**Calculated maximum zone-centre phonon frequency without LO shift, elastic constant C13 and lattice parameter a for crystals of space group I-4m2**

The table covers 11 crystals of space group I-4m2. For each one it lists the maximum zone-centre phonon frequency without LO shift, elastic constant C13 and lattice parameter a, as calculated in LAMMPS with Stillinger-Weber.

```
crystal     max. phonon at Γ, no LO shift (cm⁻¹)  C13 (GPa)  a (Å)
Cd5Te4Se                                  237.11      33.39  4.514
Cd5TeSe4                                  255.96      36.09  4.329
ZnHg2Te3                                  257.53      36.44  4.467
Cd3Hg2SeS4                                378.18      43.27  4.153
ZnHg4S5                                   429.69      58.38  4.075
Zn5Se4S                                   433.72      55.11  3.971
ZnCd6S7                                   434.77      41.15  4.092
ZnHg2S3                                   434.88      59.78  4.033
Zn3Se2S                                   436.52      61.03  3.947
Zn2HgS3                                   453.38      62.00  3.936
Zn5TeS4                                   456.93      67.62  3.963
```

A higher maximum zone-centre phonon frequency without LO shift usually goes with a higher elastic constant C13 in this table. This is a tendency, and it has exceptions. A counterexample is ZnCd6S7, which has a higher maximum zone-centre phonon frequency without LO shift than ZnHg4S5 (434.77 cm⁻¹ against 429.69 cm⁻¹) and still an elastic constant C13 that is lower (41.15 GPa against 58.38 GPa). Among the crystals that contain sulfur, of which there are 8, the maximum zone-centre phonon frequency without LO shift averages 432.26 cm⁻¹. The rest of the table averages 250.20 cm⁻¹.